# Crystals of space group Cm: calculated formation energy, density and volume per atom

The table below lists 10 crystals of space group Cm together with their formation energy, density and volume per atom, all of which were calculated with MACE-MPA-0 in MACE 0.3.16.

<table>
<tr><th>crystal</th><th>formation energy (eV/atom)</th><th>density (g/cm³)</th><th>volume per atom (Å³)</th></tr>
<tr><td>ScTa2InO8</td><td>-2.814</td><td>6.76</td><td>13.30</td></tr>
<tr><td>HfTiN2O</td><td>-2.064</td><td>8.11</td><td>11.07</td></tr>
<tr><td>BaSrBi2O6</td><td>-1.978</td><td>7.35</td><td>16.69</td></tr>
<tr><td>Nb3AsP2</td><td>-0.868</td><td>7.12</td><td>16.16</td></tr>
<tr><td>Ta2CN</td><td>-0.656</td><td>14.31</td><td>11.25</td></tr>
<tr><td>AlGaIn2Se6</td><td>-0.559</td><td>5.22</td><td>25.44</td></tr>
<tr><td>AlGa3In2P6</td><td>-0.377</td><td>3.96</td><td>22.74</td></tr>
<tr><td>AlGa3InAs4P</td><td>-0.362</td><td>4.69</td><td>24.11</td></tr>
<tr><td>Ga3InAs2P2</td><td>-0.344</td><td>4.70</td><td>23.64</td></tr>
<tr><td>Si3Ge5</td><td>0.087</td><td>4.01</td><td>23.14</td></tr>
</table>

The two ends of the table in volume per atom are AlGaIn2Se6, with 25.44 Å³, and HfTiN2O, with 11.07 Å³, the former having the largest volume per atom and the latter the smallest volume per atom. A general trend links the two properties, in that a larger volume per atom usually comes with a higher formation energy. Compare AlGaIn2Se6 with Si3Ge5: AlGaIn2Se6 has the larger volume per atom, 25.44 Å³ against 23.14 Å³, while its formation energy of -0.559 eV/atom is lower than the 0.087 eV/atom of Si3Ge5. Another case runs against the tendency too. The volume per atom of BaSrBi2O6 is larger than that of Ta2CN, 16.69 Å³ as against 11.25 Å³, but BaSrBi2O6 shows a lower formation energy, -1.978 eV/atom as opposed to -0.656 eV/atom. A close similarity in volume per atom does not guarantee one in formation energy. HfTiN2O (11.07 Å³) and Ta2CN (11.25 Å³) are a case in point, with a formation energy of -2.064 eV/atom and -0.656 eV/atom.